The net spin moment per atom and density of states near the Fermi level below were calculated for 11 crystals of three elements with PBEsol, using GPAW 26.7.0. Relaxation of the structures was done earlier with rev-vdW-DF2, not with the method used here.

| crystal | structure | net moment per atom (μB) | DOS within 0.2 eV of the Fermi level (states/eV per atom) |
|---|---|---|---|
| Mn2AsBr | R3m | 0.0 | 0.49 |
| Mn2SbBr | R3m | 0.0 | 0.51 |
| NbCrTe4 | P2/m | 0.4 | 0.51 |
| NiHgO4 | Amm2 | 0.0 | 0.48 |
| ReSnSe4 | P2/m | 0.1 | 0.68 |
| MnPb2N2 | I4/mmm | 0.6 | 0.25 |
| Fe2AsCl | P4mm | 1.2 | 0.47 |
| MnZnO2 | P4mm | 0.9 | 0.24 |
| MnFeSe2 | P-4m2 | 0.8 | 0.81 |
| PtReTe4 | P2/m | 0.1 | 0.67 |
| CrTeSe | P3m1 | 0.8 | 0.52 |

No clear trend connects density of states near the Fermi level with net spin moment per atom in this table. Similar density of states near the Fermi level does not mean similar net spin moment per atom: Mn2SbBr and CrTeSe have 0.51 states/eV per atom and 0.52 states/eV per atom, but 0.0 μB and 0.8 μB.